Distance to the site's neighbours and change in volume per atom of gallium-doped crystals

The table below lists the distance to the site's neighbours and change in volume per atom of 14 gallium-doped crystals, as calculated with PBE in the unnamed code.

| crystal | crystal structure | defect | mean distance to neighbours (Å) | change in volume (%) |
|---|---|---|---|---|
| BP | zinc blende | Ga-doped, cell of 54 atoms | 2.2011 | 2.5 |
| Mg3ZnO4 | P2/m | Ga-doped, cell of 32 atoms | 2.1316 | 1.6 |
| Zr2Hf2Si4Se3S | I4mm | Ga-doped, cell of 48 atoms | 2.7059 | 0.3 |
| MgZn5S6 | Cm | Ga-doped, cell of 36 atoms | 2.4400 | 1.3 |
| TiTaAl4 | Amm2 | Ga-doped, cell of 36 atoms | 2.8551 | -0.1 |
| Si3Ge3N8 | Imm2 | Ga-doped, cell of 28 atoms | 2.0305 | 0.5 |
| SiGe11 | P3m1 | Ga-doped, cell of 48 atoms | 2.4641 | -0.2 |
| TiTaAlC | P-3m1 | Ga-doped, cell of 32 atoms | 2.9738 | -0.1 |
| HgS | P6_3mc | Ga-doped, cell of 36 atoms | 2.3573 | -0.6 |
| SnPbSeS | R3m | Ga-doped, cell of 28 atoms | 3.0108 | -2.7 |
| Si4SnC5 | P3m1 | Ga-doped, cell of 70 atoms | 2.0022 | -1.0 |
| CdSnF6 | R-3 | Ga-doped, +3% biaxial strain in the (0001) plane, cell of 32 atoms | 1.9205 | -1.2 |
| CdHgS2 | Cm | Ga-doped, cell of 36 atoms | 2.3571 | -0.2 |
| Zn3CdS4 | P3m1 | Ga-doped, cell of 32 atoms | 2.4527 | -0.3 |

The values for distance to the site's neighbours and change in volume per atom appear unrelated in this table. Of the crystals in the table, Ga-doped BP has the largest change in volume per atom, at 2.5 %, and Ga-doped SnPbSeS the smallest change in volume per atom, at -2.7 %. A mean change in volume per atom of -1.6 % is found for the 3 crystals that contain tin, and one of 0.4 % for the remaining crystals. The crystals Ga-doped TiTaAlC and Ga-doped SnPbSeS have nearly the same distance to the site's neighbours (2.9738 Å and 3.0108 Å) but clearly different values of change in volume per atom, -0.1 % and -2.7 % respectively.